### Values of volume per atom and band gap in crystals of space group Fm-3m that contain sulfur

Here are 6 crystals of space group Fm-3m that contain sulfur with their volume per atom and band gap. The values were calculated with LDA, using Quantum ESPRESSO. Band gaps calculated with LDA are usually smaller than measured ones.

| crystal | volume per atom (Å³) | band gap (eV) |
|---|---|---|
| Ba2ScSbS6 | 23.59 | 0.000 |
| La2TiFeS6 | 18.28 | 0.000 |
| Ba2LaSbS6 | 26.58 | 0.208 |
| Ba2MgSO6 | 11.40 | 1.775 |
| Sr2MgSO6 | 10.17 | 2.638 |
| Ca2MgSO6 | 9.44 | 3.314 |

Ba2LaSbS6 has the largest volume per atom in the table, at 26.58 Å³. The smallest volume per atom belongs to Ca2MgSO6, at 9.44 Å³. As a rough guide, the crystals whose band gap is larger are mostly the ones whose volume per atom is smaller. The tendency does not hold for Ba2LaSbS6 and La2TiFeS6. Although Ba2LaSbS6 has a larger band gap (0.208 eV against 0.000 eV), its volume per atom (26.58 Å³) is larger than that of La2TiFeS6 (18.28 Å³).